Calculated net spin moment per atom, density of states near the Fermi level and degree of spin polarisation near the Fermi level of crystals that contain iron

The table below lists the net spin moment per atom, density of states near the Fermi level and degree of spin polarisation near the Fermi level of 17 crystals that contain iron, as calculated with SCAN in VASP. Structural relaxation had been carried out in advance with PBEsol, and the resulting geometries were used as given.

| crystal | structure | net moment per atom (μB) | DOS within 0.2 eV of the Fermi level (states/eV per atom) | degree of spin polarisation (%) |
|---|---|---|---|---|
| AlFeNi3Pd3 | P-4m2 | 0.74 | 0.520 | 54 |
| Fe6CoPt | Amm2 | 2.38 | 0.337 | 15 |
| MnFeCo3Pd3 | P4mm | 1.63 | 0.598 | 50 |
| FePtB2 | I-4m2 | 0.31 | 0.275 | 19 |
| FePdB2 | I-4m2 | 0.33 | 0.323 | 15 |
| Fe2AsCl | R3m | 1.23 | 0.709 | 58 |
| NbFeSe2O2 | Cmmm | 0.73 | 0.347 | 46 |
| MnCdFePb | P4mm | 1.70 | 0.481 | 36 |
| Fe3CoAu2 | P3m1 | 1.78 | 0.893 | 69 |
| FeCoB2 | Pmc2_1 | 0.27 | 0.309 | 47 |
| InFeO3 | P6_3/mmc | 0.97 | 0.223 | 33 |
| FeCo6Pt | P4/mmm | 1.77 | 0.735 | 60 |
| FeCoB2 | I-4m2 | 0.45 | 0.304 | 43 |
| SrScFe4Ge4 | C2/m | 0.88 | 0.486 | 31 |
| Fe5Co2Ni3 | P2/m | 1.90 | 0.725 | 62 |
| Fe2NiRu | P2/m | 1.62 | 0.921 | 24 |
| AlFe2B2 | Cmmm | 0.58 | 0.189 | 27 |

A larger net spin moment per atom is, for the most part, accompanied by a higher density of states near the Fermi level. One departure from the trend concerns Fe6CoPt and Fe2AsCl. With a net spin moment per atom of 2.38 μB, Fe6CoPt lies above Fe2AsCl at 1.23 μB, but its density of states near the Fermi level, 0.337 states/eV per atom, is lower than that of Fe2AsCl, 0.709 states/eV per atom. A further exception is found for InFeO3 and FePdB2. The net spin moment per atom of InFeO3 is larger (0.97 μB against 0.33 μB), yet its density of states near the Fermi level is lower than that of FePdB2 (0.223 states/eV per atom against 0.323 states/eV per atom). Whether every one of these crystals can be prepared is not shown by calculations of this kind, and some exist only on paper.